The table below lists the formation energy, shear modulus, bulk modulus and elastic constant C11 of 15 crystals that contain zirconium, all calculated with PET-OMat-S in UPET.

```
crystal        structure  formation energy (eV/atom)  shear modulus (GPa)  bulk modulus (GPa)  C11 (GPa)
Mg2ZrVS6              R3                      −1.189                   27                  71      113.1
Zr12MnNiTe4        P-62m                      −0.538                   45                 105      166.0
ZrHfFe4            P-6m2                      −0.286                   61                 106      184.9
ZrHfNi2Sn2           R3m                      −0.659                   74                 121      216.0
ZrHfSiGeS2         P-4m2                      −1.143                   84                 124      232.5
ZrAl2        cubic Laves                      −0.534                   84                 110      231.2
ZrTaW2Mo4           R-3m                      −0.077                   84                 227      335.9
Zr2AsN            P4/mmm                      −0.913                   86                 162      273.6
Zr3CN                R3m                      −1.146                   88                 162      327.0
ZrNb3N4             R-3m                      −1.140                   90                 265      383.7
ZrTiWN3             P3m1                      −1.151                  105                 288      412.6
ZrHf2WN4           P-3m1                      −1.094                  125                 254      392.1
Zr4NbCrN6          P-3m1                      −1.432                  128                 242      415.1
ZrSi7C8             P3m1                      −0.143                  133                 192      411.3
ZrHf4CN4             R3m                      −1.665                  145                 240      428.6
```

With 145 GPa, ZrHf4CN4 shows the highest shear modulus in the table, while the lowest shear modulus, 27 GPa, belongs to Mg2ZrVS6. Crystals with a higher elastic constant C11 tend to have a higher shear modulus as well.

One deviation concerns ZrTaW2Mo4 and Zr2AsN, where the elastic constant C11 is higher for ZrTaW2Mo4 (335.9 GPa, compared with 273.6 GPa for Zr2AsN) but the shear modulus of ZrTaW2Mo4 (84 GPa) is lower than that of Zr2AsN (86 GPa). Splitting the table into the 3 crystals that contain carbon and the rest gives mean values of shear modulus of 122 GPa and 83 GPa, respectively.